Calculated Young's modulus, Debye temperature and Poisson's ratio for crystals of space group I4/mmm

The table below lists the Young's modulus, Debye temperature and Poisson's ratio of 11 crystals of space group I4/mmm, all calculated with PET-OMAD-S in UPET.

| crystal | Young's modulus (GPa) | elastic Debye temperature (K) | Poisson's ratio |
|---|---|---|---|
| Cs3KI2Cl2 | 14.9 | 120 | 0.3121 |
| Au3Pt5 | 111.3 | 186 | 0.4197 |
| Ca | 21.7 | 218 | 0.2965 |
| Hf3Pt4 | 171.5 | 245 | 0.3229 |
| SrAl4 | 37.0 | 255 | 0.3811 |
| Mg4Te2SeS | 82.9 | 326 | 0.2472 |
| YNi2Si2 | 175.3 | 459 | 0.2879 |
| WSi2 | 401.1 | 570 | 0.1883 |
| Sc3In2N5 | 296.1 | 645 | 0.2339 |
| CrRe2MoO12 | 314.5 | 657 | 0.2651 |
| Y2Sc3N5 | 334.3 | 750 | 0.1847 |

On the whole, the Young's modulus was higher where the Debye temperature was higher, although the tendency was not strict. SrAl4 did not follow this tendency. Its Debye temperature was higher than that of Au3Pt5 (255 K against 186 K), yet its Young's modulus was lower, at 37.0 GPa against 111.3 GPa.

Likewise, Hf3Pt4 had a Young's modulus of 171.5 GPa while Mg4Te2SeS had one of 82.9 GPa, which was lower, even though Mg4Te2SeS had the higher Debye temperature (326 K against 245 K). The Young's modulus ranged from 14.9 GPa for Cs3KI2Cl2 to 401.1 GPa for WSi2, so these two crystals had the lowest and the highest Young's modulus in the set.